**Surface energy and minimum direct gap of films with (11-20) faces that contain fluorine**

For 10 films with (11-20) faces that contain fluorine, the surface energy and minimum direct gap were calculated with r2SCAN using VASP, and the results are given below.

```json
[
  {"crystal": "LaSeF(11-20)", "crystal structure": "P6_3/mmc", "film": "6.3 Å", "surface energy (J/m²)": 0.91, "minimum direct gap (eV)": 2.27},
  {"crystal": "GaInF6(11-20)", "crystal structure": "R-3", "film": "7.8 Å", "surface energy (J/m²)": 0.88, "minimum direct gap (eV)": 4.24},
  {"crystal": "KSrCO3F(11-20)", "crystal structure": "P-6m2", "film": "13.1 Å", "surface energy (J/m²)": 0.51, "minimum direct gap (eV)": 4.28},
  {"crystal": "NaBiF4(11-20)", "crystal structure": "R-3m", "film": "4.0 Å", "surface energy (J/m²)": 0.29, "minimum direct gap (eV)": 5.07},
  {"crystal": "PbClF(11-20)", "crystal structure": "P6_3/mmc", "film": "4.3 Å", "surface energy (J/m²)": 0.25, "minimum direct gap (eV)": 4.52},
  {"crystal": "AgHF2(11-20)", "crystal structure": "R-3m", "film": "3.7 Å", "surface energy (J/m²)": 0.23, "minimum direct gap (eV)": 3.00},
  {"crystal": "RbSbF6(11-20)", "crystal structure": "R-3", "film": "15.5 Å", "surface energy (J/m²)": 0.13, "minimum direct gap (eV)": 6.10},
  {"crystal": "CsSbF6(11-20)", "crystal structure": "R-3", "film": "3.8 Å", "surface energy (J/m²)": 0.12, "minimum direct gap (eV)": 6.54},
  {"crystal": "RbAsF6(11-20)", "crystal structure": "R-3", "film": "7.6 Å", "surface energy (J/m²)": 0.12, "minimum direct gap (eV)": 6.62},
  {"crystal": "CsAsF6(11-20)", "crystal structure": "R-3", "film": "7.4 Å", "surface energy (J/m²)": 0.10, "minimum direct gap (eV)": 6.72}
]
```

- Crystals with a higher surface energy tend to have a smaller minimum direct gap.
- One deviation is found for KSrCO3F(11-20) and AgHF2(11-20). The surface energy is 0.51 J/m² for KSrCO3F(11-20) and 0.23 J/m² for AgHF2(11-20), while the minimum direct gap is 4.28 eV and 3.00 eV, so the minimum direct gap of KSrCO3F(11-20) is larger despite its higher surface energy.
- The surface energy ranges from 0.10 J/m² for CsAsF6(11-20) to 0.91 J/m² for LaSeF(11-20).